The table lists 13 films with (100) faces that contain germanium. For each one it gives the mean nearest-neighbour distance and surface energy. All values were calculated with r2SCAN in VASP.

```
crystal          crystal structure    film  mean nearest-neighbour distance (Å)  surface energy (J/m²)
LaScGe(100)                 I4/mmm   4.3 Å                                 2.84                   1.04
GeSn(100)                     C2/m   5.4 Å                                 2.66                   0.38
NbWSi2Ge2(100)                C2/m  16.3 Å                                 2.61                   1.73
LaIrGe3(100)                  I4mm   4.4 Å                                 2.61                   1.11
Cu3Ge(100)                    Pmmn  10.4 Å                                 2.57                   1.08
W2MoSi4Ge2(100)               Fmm2   4.6 Å                                 2.54                   2.01
NiPtGe2(100)                Pmn2_1   3.6 Å                                 2.46                   1.01
TiNiSiGe(100)               Pmn2_1   5.8 Å                                 2.42                   1.29
LaNi2Ge2(100)               I4/mmm   4.2 Å                                 2.41                   1.33
TiCoSiGe(100)               Pmn2_1   5.7 Å                                 2.38                   1.51
CdCu2GeSe4(100)              I-42m  11.5 Å                                 2.38                   0.69
Cu2GeSe3(100)                 Imm2   6.0 Å                                 2.35                   0.38
CoPtSiGe(100)               Pmn2_1   3.5 Å                                 2.31                   1.41
```

In this set, the mean nearest-neighbour distance does not track the surface energy. The two seem unrelated.